Crystals that contain lithium and their Fermi velocity, volume per atom and band gap

For 15 crystals that contain lithium, this entry gives Fermi velocity, volume per atom and band gap as obtained from PBE calculations in CP2K.

| crystal | mean Fermi velocity (×10⁵ m/s) | volume per atom (Å³) | band gap (eV) |
|---|---|---|---|
| LiVSO (P3m1) | 2.42 | 11.623 | 0.000 |
| Li2TiAl (Heusler) | 3.36 | 14.925 | 0.000 |
| LiAgSe (P4/mmm) | 4.59 | 24.276 | 0.000 |
| Ca2LiMg (Heusler) | 4.93 | 32.140 | 0.000 |
| LiAuSe (P4/mmm) | 6.04 | 23.587 | 0.000 |
| LiAl2Ir (Heusler) | 7.68 | 13.763 | 0.000 |
| Li3Zn (I4/mmm) | 8.20 | 16.485 | 0.000 |
| Li2Pd (P6/mmm) | 8.35 | 14.220 | 0.000 |
| LiIn2Rh (Heusler) | 8.39 | 17.612 | 0.000 |
| Li2InPt (F-43m) | 8.62 | 16.306 | 0.000 |
| LiMgCdPd (F-43m) | 9.42 | 17.379 | 0.000 |
| LiMgPdSn (F-43m) | 9.53 | 17.586 | 0.000 |
| LiZn (Fd-3m) | 10.05 | 14.727 | 0.000 |
| LiAg2Pb (Heusler) | 10.21 | 20.558 | 0.000 |
| LiGa2Pt (Heusler) | 10.71 | 14.848 | 0.000 |

No clear relation between volume per atom and Fermi velocity appears in this table. Split by whether they contain magnesium, the crystals give mean volumes per atom of 22.368 Å³ for the 3 that do and 16.911 Å³ for the others.

PBE usually gives volumes slightly larger than measured, and so densities slightly too low. Such calculations leave open whether every crystal here can be made. Several are known only on paper.